Defect formation energy, density of states near the Fermi level, outward shift of the neighbours and maximum shift of a host atom of point defects in crystals that contain niobium

Here are 11 point defects in crystals that contain niobium with their defect formation energy, density of states near the Fermi level, outward shift of the neighbours and maximum shift of a host atom. The values were calculated with PBEsol, using VASP 6.6.1.

| crystal | crystal structure | defect | defect formation energy (eV) | DOS within 0.4 eV of the Fermi level (states/eV per atom) | mean outward shift of neighbours (Å) | max. shift of a host atom (Å) |
|---|---|---|---|---|---|---|
| NbSiC2 | P3m1 | Nb vacancy (site 1 of 2), cell of 31 atoms | 4.1 | 0.245 | 0.093 | 0.111 |
| Sr3TiNb2O9 | P-3m1 | Sr vacancy (site 1 of 2), cell of 29 atoms | 3.1 | 0.181 | 0.041 | 0.153 |
| NbWMo | P3m1 | Nb-on-W antisite, cell of 27 atoms | 0.0 | 0.516 | 0.016 | 0.019 |
| Nb2AsC | P6_3/mmc | As vacancy, cell of 31 atoms | 2.5 | 0.392 | 0.016 | 0.037 |
| Nb6C5N | P-31m | N-on-C antisite (site 3 of 3), cell of 36 atoms | -1.8 | 0.413 | 0.007 | 0.026 |
| Nb3Al | Pm-3n | Al vacancy, cell of 31 atoms | 4.0 | 1.284 | 0.001 | 0.017 |
| HfNb3N4 | P-6m2 | N vacancy (next to 6 Nb), cell of 31 atoms | 3.3 | 0.351 | 0.000 | 0.043 |
| TaNbC2 | P-6m2 | Ta-on-Nb antisite, cell of 36 atoms | -0.1 | 0.744 | -0.007 | 0.007 |
| NbB2 | P6/mmm | Nb vacancy, cell of 23 atoms | 2.4 | 0.243 | -0.043 | 0.044 |
| TaNb5As6 | P-6m2 | Nb vacancy (site 2 of 3), cell of 35 atoms | 4.1 | 0.544 | -0.055 | 0.064 |
| ZrHfNb2O8 | Pmm2 | O vacancy (site 4 of 6), cell of 23 atoms | 4.5 | 0.331 | -0.160 | 0.620 |

The maximum shift of a host atom ranges from 0.007 Å for the Ta-on-Nb antisite in TaNbC2 up to 0.620 Å for the O vacancy in ZrHfNb2O8. There is a tendency for a larger maximum shift of a host atom to go with a lower density of states near the Fermi level. It is a tendency, not a strict rule. The tendency does not hold for the Nb vacancy in TaNb5As6 and the As vacancy in Nb2AsC. Although the Nb vacancy in TaNb5As6 has a larger maximum shift of a host atom (0.064 Å against 0.037 Å), its density of states near the Fermi level (0.544 states/eV per atom) is higher than that of the As vacancy in Nb2AsC (0.392 states/eV per atom). These are neutral defects, with energies given for exchange of atoms with the pure elements.